The lattice parameter a and transverse speed of sound of 15 crystals of the Cu3Au type were calculated with MACE-MPA-0 by means of MACE. The values are reported in the table below.

```
crystal  a (Å)  transverse speed of sound (km/s)
Co3Tc    3.589                              3.37
Al3Ni    3.806                              2.83
NiIr3    3.807                              2.94
Ir3Si    3.827                              2.65
TiRh3    3.863                              3.32
TaRh3    3.903                              3.32
NbRh3    3.911                              3.50
TiZn3    3.930                              3.06
PtMo3    3.972                              2.51
TaPt3    3.988                              1.84
Mg3Al    4.378                              3.33
ScIn3    4.536                              1.91
NaSn3    4.737                              1.51
YTl3     4.779                              1.42
CaPb3    4.951                              1.28
```

At one end of the range lies NbRh3, with a transverse speed of sound of 3.50 km/s, and at the other end lies CaPb3, with a transverse speed of sound of 1.28 km/s. Crystals with a larger lattice parameter a tend to have a lower transverse speed of sound. An exception is provided by Mg3Al and Ir3Si. The lattice parameter a is larger for Mg3Al, at 4.378 Å compared with 3.827 Å, yet the transverse speed of sound of Mg3Al is higher, at 3.33 km/s compared with 2.65 km/s.